The table below lists the lattice parameter b, density and lattice parameter a of 6 crystals of space group Pnma that contain bromine, calculated at the PET-OMat-S+D3(BJ) level with UPET 0.3.1. The mean atomic mass requires no calculation, as it is fixed by the chemical formula.

```
crystal  b (Å)  density (g/cm³)   a (Å)  mean atomic mass (u)
BiSeBr    4.11             6.96  8.1816                 122.6
BiSBr     4.06             6.62  8.1555                 107.0
SbBrO     3.87             5.75  7.0331                  72.6
SbSeBr    4.01             5.50  8.2364                  93.5
SbSBr     3.94             4.95  8.1701                  77.9
BaBr2     4.98             4.83  8.2450                  99.0
```

The lattice parameter a ranges from 7.0331 Å for SbBrO to 8.2450 Å for BaBr2. A larger lattice parameter a is mostly found in crystals whose lattice parameter b is also larger. This trend does not hold for every pair, however. Of BiSeBr and SbSeBr, BiSeBr has the larger lattice parameter b (4.11 Å against 4.01 Å), yet its lattice parameter a (8.1816 Å) is smaller than that of SbSeBr (8.2364 Å).